The values in the table below are the ionisation energy, electron affinity and band gap of 9 films with (11-20) faces that contain oxygen, calculated with HSE06@PBE using GPAW. The crystal structures themselves had been relaxed beforehand with PBEsol.

```
crystal              crystal structure                    film  ionisation energy (eV)  electron affinity (eV)  band gap (eV)
MgCd2O3(11-20)                    P3m1                   6.9 Å                   6.858                     4.5            2.4
Mg2Zn5Cd3O10(11-20)                  –  8 Å, Mg at the surface                   6.994                     4.3            2.7
CaSb2O6(11-20)                   P-31m                  10.5 Å                   8.562                     5.0            3.6
LiTaO3(11-20)                      R3c                   5.1 Å                   7.514                     1.8            5.7
Y2O3(11-20)                      P-3m1                   3.6 Å                   5.753                     1.5            4.2
MgZnO2(11-20)                     P3m1                   6.5 Å                   7.271                     3.3            4.0
GaInO3(11-20)                      R3c                  10.5 Å                   8.309                     5.3            3.0
ZnCdO2(11-20)                        –  8 Å, Cd at the surface                   7.053                     4.9            2.1
MgO2(11-20)                       R-3m                   7.9 Å                   5.912                     1.7            4.2
```

The electron affinity follows the ionisation energy fairly well, in the sense that crystals whose ionisation energy is higher mostly have a larger electron affinity too. LiTaO3(11-20) and MgCd2O3(11-20) go against the trend. With an ionisation energy of 7.514 eV, LiTaO3(11-20) lies above MgCd2O3(11-20) at 6.858 eV, while its electron affinity is smaller, at 1.8 eV against 4.5 eV. If you separate out the 3 crystals that contain cadmium, their mean electron affinity is 4.6 eV, against 3.1 eV for the remaining ones.